Minimum direct gap and ionisation energy across films with (11-20) faces that contain arsenic

Below are minimum direct gap and ionisation energy of 11 films with (11-20) faces that contain arsenic, calculated with HSE06 using VASP 6.6.1. All structures had been relaxed with PBE before these runs.

```
crystal	crystal structure	film	minimum direct gap (eV)	ionisation energy (eV)
Al2AsP(11-20)	R3m	9.9 Å	1.972	5.95
GaIn2As2P(11-20)	P3m1	6.3 Å	1.460	5.49
Ga2InSbAs2(11-20)	P3m1	10.7 Å	1.306	5.19
BeSnAs2(11-20)	R3m	8.0 Å	1.055	5.26
GaInSbAs(11-20)	P3m1	8.7 Å	1.541	5.26
PbAs2O6(11-20)	P-31m	5.0 Å	4.950	7.98
AlGa2As3(11-20)	P3m1	8.1 Å	2.056	5.55
GaIn2Sb2As(11-20)	P3m1	9.0 Å	1.354	5.10
AlIn2As3(11-20)	P3m1	6.4 Å	1.350	5.50
AlAs(11-20)	wurtzite	6.1 Å	2.054	5.91
Al3Ga2As5(11-20)	R3m	8.1 Å	2.189	5.63
```

- A higher ionisation energy usually goes with a larger minimum direct gap.
- Compare BeSnAs2(11-20) and GaIn2Sb2As(11-20): the ionisation energy of BeSnAs2(11-20) is higher (5.26 eV against 5.10 eV), while its minimum direct gap is smaller (1.055 eV against 1.354 eV).
- A further case is AlIn2As3(11-20), whose ionisation energy of 5.50 eV is higher than the 5.26 eV of GaInSbAs(11-20), even though its minimum direct gap of 1.350 eV is smaller than the 1.541 eV of GaInSbAs(11-20).
- PbAs2O6(11-20) tops the table in minimum direct gap with 4.950 eV, while BeSnAs2(11-20) sits at the bottom with 1.055 eV.
- Averaged over the 5 crystals that contain indium, the minimum direct gap is 1.402 eV, against 2.379 eV for the rest.